Computed gap between filled and empty levels and maximum atomic spin moment, point defects in crystals that contain potassium

This table holds gap between filled and empty levels and maximum atomic spin moment of 8 point defects in crystals that contain potassium, each computed with r2SCAN using VASP.

| crystal | crystal structure | defect | gap between filled and empty levels (eV) | max. spin moment of an atom (μB) |
|---|---|---|---|---|
| K2WO4 | C2/m | W vacancy, cell of 27 atoms | 2.394 | 1.33 |
| KClO3 | P2_1/m | Te-doped, cell of 40 atoms | 1.056 | 0.23 |
| KH | rock salt | H interstitial, cell of 33 atoms | 1.030 | 0.05 |
| K2PtCl4 | P4/mmm | Se-doped, cell of 28 atoms | 0.609 | 0.37 |
| K2AgAs | Cmcm | 12.5% Sn | 0.339 | 0.25 |
| K3NbO8 | I-42m | K vacancy (8-fold site), cell of 23 atoms | 0.000 | 0.11 |
| KI | rock salt | Pb-doped, cell of 32 atoms | 0.000 | 0.33 |
| KTaO3 | cubic perovskite | 16.7% N | 0.000 | 0.58 |

No clear link between the maximum atomic spin moment and the gap between filled and empty levels is visible here.